Calculations with LDA in VASP 6.6.1 provided the densities of the 8 crystals of space group P-6m2 in the table. Values of the mean atomic mass were obtained from the formula, not from the calculations.

```
crystal    density (g/cm³)  mean atomic mass (u)
CoRu5                 12.3                  94.0
Ga2TeSe                5.5                  86.5
TiW3N4                14.0                  81.9
TaMoSe2S2              7.3                  83.2
TaNbW2Se8              8.7                 106.1
TaSeS                  8.2                  97.3
WMoTe2S2               8.1                  99.9
HfTiC2                 9.6                  62.6
```

In this set of crystals, the mean atomic mass does not follow the density in any clear way. The highest density in the table is found for TiW3N4, with 14.0 g/cm³. The lowest density is that of Ga2TeSe, with 5.5 g/cm³.